The ionisation energy and electron affinity in the following table were computed in VASP 6.6.1 with TPSS, for 8 sheets that contain selenium. Before these calculations, the structures had been relaxed with PBE+D3(BJ).

| crystal | form | ionisation energy (eV) | electron affinity (eV) |
|---|---|---|---|
| WSeS | single layer | 5.388 | 3.7 |
| MoSe2 | single layer | 5.361 | 3.8 |
| In2SeS | 2 layers | 5.818 | 4.5 |
| InSe | 2 layers | 5.689 | 4.5 |
| BiSbTeSe2 | single layer | 5.649 | 4.7 |
| Bi2Se3 | single layer | 6.011 | 5.0 |
| SnSeS | single layer | 6.199 | 5.2 |
| SnSe2 | 4 layers | 5.928 | 5.3 |

The smallest electron affinity belongs to WSeS, at 3.7 eV. The largest belongs to SnSe2, at 5.3 eV. There is a general tendency for the electron affinity and the ionisation energy to rise together, though not in every case. This does not hold for BiSbTeSe2 and In2SeS. Although BiSbTeSe2 has a larger electron affinity, 4.7 eV against 4.5 eV, its ionisation energy of 5.649 eV is lower than the 5.818 eV of In2SeS.